For 13 crystals of space group P3m1 that contain nitrogen, the table gives the basal-plane Drude plasma energy, elastic constant C33 and elastic constant C13. These are calculated values, obtained with r2SCAN in the unnamed plane-wave code.

| crystal | basal-plane Drude plasma energy (eV) | C33 (GPa) | C13 (GPa) |
|---|---|---|---|
| TaMoN | 6.45 | 432.1 | 261 |
| TiWN | 5.38 | 463.5 | 197 |
| TaVN | 5.06 | 450.9 | 185 |
| ZrWN | 4.83 | 437.3 | 182 |
| TiMoN | 4.87 | 443.1 | 164 |
| Hf2VCN2 | 4.70 | 454.6 | 157 |
| Hf2NbC2N | 4.98 | 498.5 | 154 |
| HfMoN | 4.48 | 446.1 | 150 |
| HfRuN | 3.82 | 377.0 | 150 |
| ZrMoN | 4.39 | 411.6 | 140 |
| V2WCN2 | 2.11 | 912.9 | 138 |
| HfNbCN | 2.65 | 605.8 | 127 |
| ZrNbN | 2.84 | 406.7 | 117 |

The basal-plane Drude plasma energy spans a range from 2.11 eV for V2WCN2 up to 6.45 eV for TaMoN, which mark the lowest and highest values in the set. Crystals with a higher elastic constant C13 tend to have a higher basal-plane Drude plasma energy as well, though the trend has exceptions. Compare ZrWN with Hf2NbC2N. The elastic constant C13 is 182 GPa for ZrWN and 154 GPa for Hf2NbC2N, so ZrWN has the higher elastic constant C13. Even so, its basal-plane Drude plasma energy is lower: 4.83 eV against 4.98 eV. There is also an exception in V2WCN2 relative to ZrNbN. Its elastic constant C13 of 138 GPa is higher than the 117 GPa of ZrNbN, but its basal-plane Drude plasma energy of 2.11 eV is lower than ZrNbN's 2.84 eV. For the 3 entries that contain niobium, the basal-plane Drude plasma energy averages 3.49 eV. For all other entries the average is 4.61 eV. Consider TiMoN 4.87 eV, ZrMoN 4.39 eV, HfMoN 4.48 eV. Only one element differs between neighbours, moving down a group, and the basal-plane Drude plasma energy changes direction along the way.